# Summary of maximum gap near the Fermi level, change in volume per atom and distance to the site's neighbours for point defects in crystals that contain scandium

For 9 point defects in crystals that contain scandium we calculated the maximum gap near the Fermi level, change in volume per atom and distance to the site's neighbours with PBEsol, running Quantum ESPRESSO, and the results are summarised below.

| crystal | crystal structure | defect | max. gap near the Fermi level (eV) | change in volume (%) | mean distance to neighbours (Å) |
|---|---|---|---|---|---|
| Ba2ScNbO6 | Fm-3m | 8.33% Cl | 2.461 | 5.668 | 2.39 |
| ScAlN2 | P3m1 | 11.1% Si | 2.999 | −0.514 | 1.81 |
| Sc3In2N5 | C2/m | 6.67% C | 1.180 | 0.751 | 2.27 |
| YSc2InN4 | Pmm2 | 12.5% C, +2% biaxial strain in the (001) plane | 0.244 | 0.569 | 2.35 |
| YSc3In3N7 | R3m | 14.3% O | 0.263 | 3.095 | 2.53 |
| Sc4InN5 | R-3m | 6.67% O | 0.549 | −0.316 | 2.28 |
| ScNbSi2O8 | I-4m2 | Ge-doped, cell of 36 atoms | 2.961 | 1.383 | 1.73 |
| ScN | zinc blende | 6.25% Mg | 2.370 | −0.273 | 2.14 |
| Sc3InO6 | Cm | 16.7% Zn | 3.382 | −0.303 | 2.17 |

In most cases a crystal with a larger maximum gap near the Fermi level has a smaller distance to the site's neighbours. One exception is Ba2ScNbO6 with 8.33% Cl, whose maximum gap near the Fermi level of 2.461 eV is larger than the 1.180 eV of Sc3In2N5 with 6.67% C, whilst its distance to the site's neighbours, 2.39 Å, is larger than 2.27 Å. Of the crystals listed, 3 contain oxygen. Their mean maximum gap near the Fermi level is 2.935 eV, compared with 1.268 eV for the rest. The largest maximum gap near the Fermi level belongs to Sc3InO6 with 16.7% Zn (3.382 eV), the smallest maximum gap near the Fermi level to YSc2InN4 with 12.5% C (0.244 eV).